The shear modulus and bulk modulus listed here for 10 crystals of space group Pmm2 are calculated values. We obtained them with EAM in LAMMPS. Keep in mind that the mean atomic mass is fixed by the formula alone and is not a calculated result.

```
crystal       shear modulus (GPa)  bulk modulus (GPa)  mean atomic mass (u)
AgAuPt2                     48.31              205.02                 173.8
FeCoPt2                     61.90              221.08                 126.2
FeCoNi2PdPt3                59.04              209.17                 115.5
FeCo3Pt3Mo                  52.39              205.61                 114.2
Co2NiCuPt2                  54.32              195.56                 105.0
CoNi2Cu6Pt3                 56.83              180.11                  95.2
ZrCu6W                      36.29              101.03                  82.0
Fe2NiPd                     41.99              144.40                  69.2
Fe3Cu5                      38.14              136.01                  60.7
Fe3Co4Ni5                   61.42              160.03                  58.1
```

As a rule, the bulk modulus is higher where the shear modulus is higher. This is a tendency, not a strict law. Fe3Co4Ni5 and FeCo3Pt3Mo go against this tendency. Fe3Co4Ni5 has the higher shear modulus of the two (61.42 GPa against 52.39 GPa), yet its bulk modulus (160.03 GPa) is lower than that of FeCo3Pt3Mo (205.61 GPa).

CoNi2Cu6Pt3 and AgAuPt2 also go against the tendency. The shear modulus of CoNi2Cu6Pt3 is 56.83 GPa and that of AgAuPt2 is 48.31 GPa, while their bulk moduli are 180.11 GPa and 205.02 GPa, so the bulk modulus of CoNi2Cu6Pt3 is lower. With shear moduli of 61.90 GPa and 61.42 GPa, FeCoPt2 and Fe3Co4Ni5 are nearly alike in this respect. Their bulk moduli, however, are 221.08 GPa and 160.03 GPa.